Below are gap between filled and empty levels and maximum atomic spin moment of 16 point defects in crystals that contain zinc. All values were calculated with HSE06 using VASP 6.6.1. Before the calculations, each structure was relaxed using r2SCAN.

```
crystal      crystal structure                                             defect  gap between filled and empty levels (eV)  max. spin moment of an atom (μB)
Zn4CdTeSe4                 R3m         Se vacancy (site 1 of 4), cell of 29 atoms                                      0.49                             0.000
InGaZnO4                   R3m                         Ca-doped, cell of 28 atoms                                      0.00                             0.089
ZnN6                        C2                  Ag interstitial, cell of 29 atoms                                      1.38                             0.196
Mg2Zn4Te5Se               P3m1  Zn-on-Te antisite (site 5 of 5), cell of 36 atoms                                      0.00                             0.206
ZnO                zinc blende                          P-doped, cell of 32 atoms                                      0.00                             0.264
MgZn2O3                   Pmm2                                           12.5% Ag                                      0.00                             0.283
MgZnCdO3                    Cm                                             25% Ag                                      1.07                             0.381
Mg3Zn5S8                    Pm         Mg vacancy (site 3 of 3), cell of 31 atoms                                      0.63                             0.395
ZnI2                         –                  Se-doped, sheet, cell of 36 atoms                                      1.64                             0.502
Zn2Sn3O8                P6_3mc         Zn vacancy (4-fold site), cell of 25 atoms                                      1.43                             0.528
Mg3Zn2CdO6                P31m                         Cu-doped, cell of 36 atoms                                      2.70                             0.791
ZnAl2O4                 spinel                         Cu-doped, cell of 56 atoms                                      2.46                             0.804
TiZnO3                     R3c                          V-doped, cell of 40 atoms                                      2.76                             0.970
ZnGa2O4                 spinel                         Ni-doped, cell of 28 atoms                                      3.19                             1.749
ZnCr2O4               I4_1/amd                        O vacancy, cell of 27 atoms                                      2.77                             3.016
ZnS                     P6_3mc                         Mn-doped, cell of 36 atoms                                      3.15                             4.441
```

- The maximum atomic spin moment ranges from 0.000 μB for the Se vacancy in Zn4CdTeSe4 to 4.441 μB for Mn-doped ZnS.
- Where the maximum atomic spin moment is larger, the gap between filled and empty levels is usually larger too.
- Compare MgZn2O3 with 12.5% Ag with the Ag interstitial in ZnN6: maximum atomic spin moment 0.283 μB and 0.196 μB, gap between filled and empty levels 0.00 eV and 1.38 eV. Here the larger maximum atomic spin moment comes with the smaller gap between filled and empty levels.